The following table gives the effective hole mass, volume per atom and effective electron mass of 16 crystals that contain zinc, as calculated with WC in SIESTA 5.4.2.

| crystal | structure | hole mass (mₑ) | volume per atom (Å³) | electron mass (mₑ) |
|---|---|---|---|---|
| Zn2Al3InO8 | R-3m | 1.792 | 10.4 | 0.292 |
| Mg2ZnCdO4 | R3m | 1.166 | 10.4 | 0.246 |
| ZnPtF6 | R-3 | 3.334 | 12.3 | 3.374 |
| Zn3CdO4 | P-43m | 0.252 | 12.8 | 0.081 |
| Ca2Zn2SO3 | Pmm2 | 0.477 | 13.7 | 0.286 |
| Ca2Zn2S3O | Pmm2 | 0.460 | 17.6 | 0.269 |
| Zn3Be2Se2S3 | R3m | 0.461 | 18.7 | 0.202 |
| Zn3Cd2S5 | R3m | 0.439 | 21.2 | 0.153 |
| Zn3CdHgS5 | R3m | 0.355 | 21.8 | 0.120 |
| MgZn2Cd2S5 | R3m | 0.452 | 22.4 | 0.167 |
| Zn3Cd2Se2S3 | R3m | 0.347 | 23.1 | 0.110 |
| Zn6Te3Se2S | P31m | 0.249 | 24.5 | 0.116 |
| Mg3ZnSe4 | P3m1 | 0.447 | 25.7 | 0.162 |
| Mg2ZnCdSe4 | P-42m | 0.345 | 26.3 | 0.135 |
| Zn2AsI | R3m | 0.116 | 27.0 | 0.073 |
| ZnPbSeS | P3m1 | 0.723 | 28.1 | 0.715 |

The effective electron mass ranged from 0.073 mₑ for Zn2AsI to 3.374 mₑ for ZnPtF6. On the whole, the effective electron mass increased with the effective hole mass, so that crystals with a larger effective hole mass mostly had a larger effective electron mass. A comparison of Mg2ZnCdO4 and Ca2Zn2SO3 gave a contrary result: Mg2ZnCdO4 had a larger effective hole mass (1.166 mₑ, against 0.477 mₑ for Ca2Zn2SO3), but its effective electron mass was smaller (0.246 mₑ, against 0.286 mₑ).